Using revPBE in FLEUR, we calculated the densities of states near the Fermi level of 7 crystals of three elements, and the results are collected in the table below. Each structure had first been relaxed with PBE+D3(BJ), a separate method from that used for the calculations themselves. The mean atomic mass needs no calculation of this kind, as it follows from the formula alone.

```
crystal,structure,DOS within 0.2 eV of the Fermi level (states/eV per atom),mean atomic mass (u)
ReMoSe4,Cm,0.4,99.7
HfSnSe4,P2/m,0.2,102.2
Hg6AsP,P-6m2,0.5,163.7
MoBiBr,P-6m2,1.1,128.3
ReTeS,R3m,0.7,115.3
ReMoS4,P-6m2,0.6,68.4
MoAsBr,P-6m2,0.9,83.6
```

- For density of states near the Fermi level, MoBiBr sits at the upper end of the table with 1.1 states/eV per atom and HfSnSe4 at the lower end with 0.2 states/eV per atom.
- The density of states near the Fermi level and the mean atomic mass show no clear relation to each other here.
- A mean density of states near the Fermi level of 0.8 states/eV per atom for the 4 crystals that contain molybdenum compares with 0.5 states/eV per atom for all the others.